# Crystals that contain germanium and their computed Poisson's ratio, band gap and shear modulus

I calculated the Poisson's ratio, band gap and shear modulus of 9 crystals that contain germanium with PBEsol, using VASP, and put the results in the table below. The mean atomic mass in the table is taken from the formula and is not a calculation result.

| crystal | Poisson's ratio | mean atomic mass (u) | band gap (eV) | shear modulus (GPa) |
|---|---|---|---|---|
| ZnNi2Ge (Heusler) | 0.393 | 63.85 | 0.00 | 40.6 |
| GeSn2Te4 (C2/m) | 0.328 | 117.21 | 0.00 | 14.1 |
| Zn3SiGe2N6 (C2/m) | 0.293 | 37.79 | 1.07 | 107.8 |
| ZrTiNi2Ge2 (P-4m2) | 0.263 | 66.96 | 0.65 | 87.2 |
| CsGeI2Cl (P4/mmm) | 0.261 | 98.96 | 0.24 | 13.8 |
| Ti4Ni4SiGe3 (P-43m) | 0.260 | 56.02 | 0.68 | 93.1 |
| MoSiGe (P3_212) | 0.222 | 65.55 | 0.00 | 136.3 |
| Ge2SnTe3 (P3m1) | 0.206 | 107.80 | 0.37 | 30.6 |
| Ge4Te3Se (Pm-3m) | 0.192 | 94.04 | 0.00 | 45.1 |

MoSiGe has the highest shear modulus in the table at 136.3 GPa, and CsGeI2Cl has the lowest shear modulus at 13.8 GPa. I see a tendency for a higher shear modulus to come with a lower mean atomic mass, with a few entries that don't follow it. One case that doesn't fit is ZrTiNi2Ge2 compared with ZnNi2Ge. The shear modulus of ZrTiNi2Ge2 is 87.2 GPa and that of ZnNi2Ge is 40.6 GPa, but the mean atomic mass of ZrTiNi2Ge2 (66.96 u) is higher than the 63.85 u of ZnNi2Ge. The 3 crystals that contain silicon have a mean shear modulus of 112.4 GPa, the others one of 38.6 GPa.